The minimum direct gap, volume per atom, density and effective hole mass of crystals that contain aluminium from calculation

The table that follows gives calculated values of minimum direct gap, volume per atom, density and effective hole mass for 9 crystals that contain aluminium. All calculations were run in VASP with r2SCAN.

| crystal | structure | minimum direct gap (eV) | volume per atom (Å³) | density (g/cm³) | hole mass (mₑ) |
|---|---|---|---|---|---|
| Al2B3P2N3 | Cm | 1.87 | 10.10 | 3.1 | 0.43 |
| InAlN2 | C2/m | 2.51 | 10.57 | 6.7 | 0.59 |
| Zn6Al3GaO12 | Cm | 2.07 | 10.66 | 5.2 | 1.30 |
| Sc3Al3In2N8 | Cm | 2.29 | 10.67 | 5.4 | 0.53 |
| ScAlInN3 | Imm2 | 2.55 | 10.88 | 5.8 | 0.56 |
| Sc4AlN5 | Immm | 1.18 | 10.88 | 4.2 | 0.38 |
| Al2PN | P-4m2 | 2.15 | 14.76 | 2.8 | 0.49 |
| AlGa2BP4 | Cm | 1.38 | 17.96 | 3.5 | 0.27 |
| AlGaIn2As4 | P-42m | 0.74 | 25.50 | 5.1 | 0.12 |

The largest volume per atom in the table, 25.50 Å³, belongs to AlGaIn2As4, whereas Al2B3P2N3 has the smallest, 10.10 Å³. A larger volume per atom generally goes along with a smaller effective hole mass in this table. Counter to this trend, the volume per atom of ScAlInN3 (10.88 Å³) is larger than that of Al2B3P2N3 (10.10 Å³), and yet the effective hole mass of ScAlInN3 (0.56 mₑ) is larger than that of Al2B3P2N3 (0.43 mₑ). Despite an almost equal volume per atom, 10.57 Å³ for InAlN2 and 10.66 Å³ for Zn6Al3GaO12, the two crystals show a distinctly different effective hole mass: 0.59 mₑ and 1.30 mₑ, respectively. A mean volume per atom of 18.04 Å³ holds for the 3 crystals that contain gallium, and one of 11.31 Å³ for all other entries.